**Calculated formation energy, minimum direct gap, volume per atom and effective electron mass of crystals of four elements**

Calculated values of the formation energy, minimum direct gap, volume per atom and effective electron mass are reported here for 13 crystals of four elements. All calculations used r2SCAN as implemented in VASP 6.6.1.

| crystal | formation energy (eV/atom) | minimum direct gap (eV) | volume per atom (Å³) | electron mass (mₑ) |
|---|---|---|---|---|
| ZrSi2GeO8 (C2) | -2.80 | 5.3 | 16.29 | 0.6 |
| ScAl2InO6 (R3) | -3.07 | 4.2 | 9.98 | 0.4 |
| Mg6WSO12 (R-3) | -2.51 | 3.4 | 10.08 | 3.5 |
| ZnGa4CdO8 (F-43m) | -1.95 | 2.6 | 10.98 | 0.2 |
| Mg2NbAlO6 (Fm-3m) | -2.68 | 2.4 | 10.80 | 0.3 |
| YAl2Ga3N6 (P-4m2) | -1.08 | 2.2 | 12.04 | 0.3 |
| Rb2LuTlCl6 (P4/mmm) | -2.02 | 2.0 | 35.62 | 0.9 |
| ScAlIn2N4 (P2/m) | -0.77 | 1.9 | 11.31 | 0.2 |
| Cd3SiGe2N6 (C2/m) | 0.08 | 1.7 | 10.70 | 0.2 |
| Mg2Cd2Te3S (Pmm2) | -0.89 | 1.6 | 31.51 | 0.2 |
| GaIn3Cd2O8 (R-3m) | -1.75 | 1.6 | 13.36 | 0.2 |
| MgCdHgTe3 (Imm2) | -0.60 | 1.0 | 34.82 | 0.1 |
| TiMnIrGe (F-43m) | -0.52 | 0.8 | 13.33 | 0.6 |

The largest minimum direct gap in the table belongs to ZrSi2GeO8 (5.3 eV). The smallest belongs to TiMnIrGe (0.8 eV). As a rule, though not without exception, the crystals with a higher formation energy show a smaller minimum direct gap. ScAlIn2N4 and GaIn3Cd2O8 run against this tendency. The formation energy of ScAlIn2N4 is higher (-0.77 eV/atom against -1.75 eV/atom), yet its minimum direct gap is larger (1.9 eV against 1.6 eV). The comparison of Cd3SiGe2N6 with MgCdHgTe3 yields a further exception. Of the two, Cd3SiGe2N6 has the higher formation energy, 0.08 eV/atom as opposed to -0.60 eV/atom. Its minimum direct gap, however, is larger: 1.7 eV for Cd3SiGe2N6 against 1.0 eV for MgCdHgTe3. Of the crystals listed, 6 contain oxygen. Their mean minimum direct gap is 3.2 eV, while that of the others is 1.6 eV.